Each row holds one of 10 yttrium-doped crystals, with its substitution energy, distance to the site's neighbours, gap between filled and empty levels and change in volume per atom as calculated by r2SCAN in the unnamed plane-wave code.

| crystal | crystal structure | defect | substitution energy (eV) | mean distance to neighbours (Å) | gap between filled and empty levels (eV) | change in volume (%) |
|---|---|---|---|---|---|---|
| La2O3 | Ia-3 | Y-doped, cell of 40 atoms | −0.305 | 2.326 | 3.798 | −1.2 |
| Ce2ZrS6 | P-3m1 | Y-doped, cell of 36 atoms | 0.704 | 2.858 | 0.000 | −0.2 |
| BaTiO3 | P4mm | Y-doped, cell of 40 atoms | −0.317 | 2.771 | 0.000 | −2.1 |
| In2S3 | R-3c | Y-doped, cell of 30 atoms | −3.856 | 2.721 | 1.188 | 1.2 |
| ScN | rock salt | Y-doped, cell of 54 atoms | 1.022 | 2.325 | 0.340 | 1.1 |
| Sc4C3 | I-43d | Y-doped, cell of 56 atoms | 0.770 | 2.383 | 0.589 | 1.1 |
| Cu2ZnSnSe4 | I-4 | Y-doped, cell of 32 atoms | −2.925 | 2.712 | 0.000 | 0.9 |
| LiZrAlPd | F-43m | Y-doped, cell of 32 atoms | 0.396 | 2.815 | 0.000 | 1.6 |
| CaSO4 | Cmcm | Y-doped, cell of 48 atoms | 2.437 | 2.486 | 0.295 | 0.6 |
| Ba3P4 | Fdd2 | Y-doped, cell of 28 atoms | 0.623 | 3.096 | 0.000 | −3.0 |

Crystals with a larger gap between filled and empty levels mostly have a smaller distance to the site's neighbours. The tendency does not hold for Y-doped In2S3 and Y-doped ScN. Although Y-doped In2S3 has a larger gap between filled and empty levels (1.188 eV, against 0.340 eV for Y-doped ScN), its distance to the site's neighbours of 2.721 Å is larger than the 2.325 Å of Y-doped ScN. Averaged over the 3 crystals that contain oxygen, the gap between filled and empty levels comes to 1.364 eV. The other crystals give a mean of 0.302 eV.